**The distance to the site's neighbours, maximum atomic spin moment and gap between filled and empty levels of sulfur-doped crystals**

The values in the table come from r2SCAN+D3(BJ) calculations in the unnamed plane-wave code and give the distance to the site's neighbours, maximum atomic spin moment and gap between filled and empty levels of 6 sulfur-doped crystals.

| crystal | crystal structure | defect | mean distance to neighbours (Å) | max. spin moment of an atom (μB) | gap between filled and empty levels (eV) |
|---|---|---|---|---|---|
| BN | – | S-doped, sheet, cell of 32 atoms | 1.904 | 0.048 | 0.92 |
| AgNO2 | Imm2 | S-doped, cell of 32 atoms | 1.512 | 0.136 | 0.78 |
| ZrI2Cl2 | P2/c | S-doped, cell of 30 atoms | 2.418 | 0.421 | 0.75 |
| Ta2VO6 | P4_2/mnm | S-doped, cell of 36 atoms | 2.309 | 2.249 | 0.34 |
| LuYO2F2 | R3m | S-doped, cell of 24 atoms | 2.785 | 0.381 | 0.00 |
| K3I2Cl | P-3m1 | S-doped, cell of 24 atoms | 3.323 | 0.787 | 0.00 |

S-doped K3I2Cl has the largest distance to the site's neighbours in the table, 3.323 Å, and S-doped AgNO2 has the smallest, 1.512 Å. In most cases, a crystal with a larger gap between filled and empty levels has a smaller distance to the site's neighbours. Compared with S-doped AgNO2, S-doped BN has a larger gap between filled and empty levels, 0.92 eV against 0.78 eV, but a distance to the site's neighbours that is larger, 1.904 Å against 1.512 Å.